This section looks at 16 films with (001) faces. For each of them, the density of states near the Fermi level and work function were calculated with PBE, using GPAW 26.7.0.

```
crystal        crystal structure                     film  DOS within 0.2 eV of the Fermi level (states/eV per atom)  work function (eV)
Hf2Au(001)                I4/mmm                    5.9 Å                                                       2.13               3.890
Fe2NiW2(001)                   –    7 Å, W at the surface                                                       1.48               4.863
VNi2(001)                   Immm                   11.4 Å                                                       1.26               4.861
V2WGe6(001)                 C222                    6.6 Å                                                       1.20               4.350
BaSn(001)                   Cmcm                    9.5 Å                                                       0.94               2.982
Fe2Ni2Pt(001)                  –  13 Å, Pt at the surface                                                       0.93               4.906
Ta(001)                      bcc                   10.0 Å                                                       0.86               3.808
TiAlSi(001)                    –   7 Å, Al at the surface                                                       0.84               4.439
BaSi(001)                   Cmcm                   10.4 Å                                                       0.71               2.486
In(001)                      fcc                    7.2 Å                                                       0.55               4.113
GaAu(001)                      –  10 Å, Ga at the surface                                                       0.47               4.251
VB(001)                        –    9 Å, V at the surface                                                       0.47               3.924
PdSbS(001)                 P2_13                    9.4 Å                                                       0.44               4.767
Al(001)                      fcc                    8.1 Å                                                       0.44               4.343
GaHg(001)                  P2_13                    5.7 Å                                                       0.38               4.286
MgAl2Cu(001)                Cmcm                    7.1 Å                                                       0.37               3.927
```

Knowing the work function of a crystal here does not say much about its density of states near the Fermi level. Taking only the 3 crystals that contain nickel, the mean work function comes out as 4.877 eV, compared with 3.967 eV for the remaining ones. The largest work function is found for Fe2Ni2Pt(001) and the smallest for BaSi(001), with values of 4.906 eV and 2.486 eV.